## Calculated mean nearest-neighbour distance, density and lattice parameter c of crystals with the rutile structure

The following table covers 12 crystals with the rutile structure. Their mean nearest-neighbour distance, density and lattice parameter c are not measured values but results of PET-OMAD-S calculations that I carried out with UPET.

| crystal | mean nearest-neighbour distance (Å) | density (g/cm³) | c (Å) |
|---|---|---|---|
| BeH2 | 1.57 | 1.10 | 2.301 |
| Li2O | 1.89 | 1.77 | 3.050 |
| MgCl2 | 2.48 | 2.44 | 3.710 |
| SiS2 | 2.23 | 2.97 | 3.312 |
| CaBr2 | 2.87 | 3.39 | 4.328 |
| TiO2 | 1.94 | 4.29 | 2.937 |
| SnS2 | 2.51 | 4.36 | 3.773 |
| PbCl2 | 2.87 | 4.70 | 4.386 |
| PdF2 | 2.08 | 5.96 | 3.444 |
| RuSn2 | 2.58 | 8.07 | 3.236 |
| PbO2 | 2.18 | 9.25 | 3.416 |
| Mo2N | 2.04 | 9.42 | 2.824 |

A larger mean nearest-neighbour distance usually goes together with a larger lattice parameter c in this table. RuSn2 does not fit this tendency: its mean nearest-neighbour distance is larger than that of PdF2 (2.58 Å against 2.08 Å), yet its lattice parameter c is smaller (3.236 Å against 3.444 Å).